Table of mean nearest-neighbour distance and lattice parameter c for crystals of space group P-31m that contain nitrogen

Each row gives the calculated mean nearest-neighbour distance and lattice parameter c for one of 6 crystals of space group P-31m that contain nitrogen. The calculations used PBE, run in the unnamed code.

| crystal | mean nearest-neighbour distance (Å) | c (Å) |
|---|---|---|
| Ta2N | 2.156 | 4.9568 |
| HfTi5N6 | 2.168 | 5.2751 |
| TiW5N6 | 2.175 | 5.7423 |
| ZrW5N6 | 2.196 | 5.8216 |
| HfW5N6 | 2.199 | 5.8204 |
| HfNb5N6 | 2.247 | 5.8533 |

At the two ends of the range in lattice parameter c stand HfNb5N6, with 5.8533 Å, and Ta2N, with 4.9568 Å. Where the lattice parameter c is larger, the mean nearest-neighbour distance is mostly larger too. An exception is ZrW5N6. With a larger lattice parameter c than HfW5N6 (5.8216 Å and 5.8204 Å), it has the smaller mean nearest-neighbour distance (2.196 Å and 2.199 Å). Down the group, the lattice parameter c does not change in one direction: TiW5N6 5.7423 Å, ZrW5N6 5.8216 Å, HfW5N6 5.8204 Å.